### A data brief on crystals of space group P4/nmm that contain carbon: lattice parameter a, density of states near the Fermi level and minimum optical phonon frequency

The table below gives the lattice parameter a, density of states near the Fermi level and minimum optical phonon frequency of 10 crystals of space group P4/nmm that contain carbon, calculated with PBEsol in the unnamed code.

<table>
<tr><th>crystal</th><th>a (Å)</th><th>DOS within 0.2 eV of the Fermi level (states/eV per atom)</th><th>min. optical phonon at Γ (cm⁻¹)</th></tr>
<tr><td>LiNiBC</td><td>3.3828</td><td>0.6</td><td>-75.5</td></tr>
<tr><td>CaGaC</td><td>3.5970</td><td>0.8</td><td>37.9</td></tr>
<tr><td>LaRuC</td><td>3.7105</td><td>0.9</td><td>57.3</td></tr>
<tr><td>YMnC</td><td>3.2903</td><td>0.9</td><td>99.9</td></tr>
<tr><td>NbWC</td><td>3.1834</td><td>0.5</td><td>109.7</td></tr>
<tr><td>NbSiC</td><td>3.2310</td><td>0.5</td><td>113.8</td></tr>
<tr><td>ZrCoBC</td><td>3.3532</td><td>0.3</td><td>120.8</td></tr>
<tr><td>NbAlC</td><td>3.1308</td><td>0.4</td><td>123.9</td></tr>
<tr><td>TaNbC2</td><td>3.1419</td><td>0.3</td><td>125.7</td></tr>
<tr><td>HfTiC2</td><td>3.1667</td><td>0.2</td><td>127.3</td></tr>
</table>

- At 3.7105 Å, the lattice parameter a of LaRuC is the largest in the set. At the other end is NbAlC, with 3.1308 Å.
- Crystals with a higher minimum optical phonon frequency tend to have a smaller lattice parameter a.
- Compare LaRuC with LiNiBC: the minimum optical phonon frequency is 57.3 cm⁻¹ for LaRuC and -75.5 cm⁻¹ for LiNiBC, so LaRuC has the higher minimum optical phonon frequency. Its lattice parameter a, however, is larger, 3.7105 Å against 3.3828 Å.
- ZrCoBC and NbWC likewise depart from the pattern. The minimum optical phonon frequency is higher for ZrCoBC (120.8 cm⁻¹) than for NbWC (109.7 cm⁻¹), whereas the lattice parameter a is larger for ZrCoBC (3.3532 Å) than for NbWC (3.1834 Å).

A negative entry among these phonon frequencies marks an imaginary frequency. Where one appears, the structure is not stable in the form shown.